Calculations with rev-vdW-DF2 in VASP provided the minimum direct gap, ionisation energy and electron affinity of 7 films with (110) faces, which are presented in the following table. Structural relaxation was carried out beforehand with a different method, PBE.

| crystal | crystal structure | film | minimum direct gap (eV) | ionisation energy (eV) | electron affinity (eV) |
|---|---|---|---|---|---|
| GeSn(110) | zinc blende | 6.6 Å, H-capped | 0.89 | 4.81 | 4.049 |
| YPbPS(110) | P4/mmm | 5.8 Å | 0.56 | 3.43 | 3.083 |
| SnS(110) | Pnma | 5.7 Å | 1.12 | 5.49 | 4.517 |
| ScAlN2(110) | P4/mmm | 8.7 Å | 1.39 | 3.93 | 2.539 |
| LiInTe2(110) | I-42d | 6.9 Å | 1.56 | 5.62 | 4.059 |
| LuN(110) | rock salt | 10.1 Å | 0.59 | 3.36 | 2.774 |
| Sc2AlN3(110) | I4/mmm | 11.0 Å | 0.70 | 3.92 | 3.218 |

The highest ionisation energy in the table belongs to LiInTe2(110), with 5.62 eV. At the other end of the range lies LuN(110), with 3.36 eV. On the whole, a larger minimum direct gap is accompanied by a higher ionisation energy. One departure from the trend concerns ScAlN2(110) and GeSn(110). With 1.39 eV against 0.89 eV, ScAlN2(110) has the larger minimum direct gap, but its ionisation energy (3.93 eV) is lower than that of GeSn(110) (4.81 eV). Averaged over the 3 crystals that contain nitrogen, the ionisation energy is 3.74 eV. The remaining crystals average 4.84 eV.